The table below lists longitudinal speed of sound and bulk modulus for 16 crystals that contain phosphorus, all calculated with PBEsol in GPAW.

```
crystal,longitudinal speed of sound (km/s),bulk modulus (GPa)
KNa2P (Heusler),4.65,25.19
In2PN (P-4m2),4.94,90.93
Al2InSbP2 (I-4m2),5.38,67.60
Sc2AsPO8 (I-4m2),8.04,160.56
Li2Zn2SbP (P-4m2),4.87,57.15
Zn3Al3As2PS3 (Cm),5.84,75.74
NbP (NiAs type),7.30,199.52
NbP (I4_1md),7.28,202.99
BeGeAsP (I2_12_12_1),6.18,82.75
Li2Zn2AsP (P-4m2),5.52,65.72
GaP (zinc blende),6.16,86.89
K4Na4AsPCl2 (Pm),3.40,14.31
CsMg4P3 (P4/mmm),4.69,31.71
AlB3P4 (P-43m),9.90,136.75
TaP (I4_1md),5.79,219.15
Be2SiGeAsP3 (P1),7.18,90.03
```

- The highest bulk modulus in the table belongs to TaP at 219.15 GPa, and the lowest to K4Na4AsPCl2 at 14.31 GPa.
- Crystals with a higher longitudinal speed of sound mostly have a higher bulk modulus as well, though not in every case.
- An exception shows up with Zn3Al3As2PS3, whose longitudinal speed of sound of 5.84 km/s is higher than that of In2PN (4.94 km/s). Its bulk modulus, 75.74 GPa, is nonetheless lower than the 90.93 GPa of In2PN.
- Zn3Al3As2PS3 and TaP have nearly the same longitudinal speed of sound (5.84 km/s and 5.79 km/s), yet their bulk modulus differs clearly, 75.74 GPa against 219.15 GPa.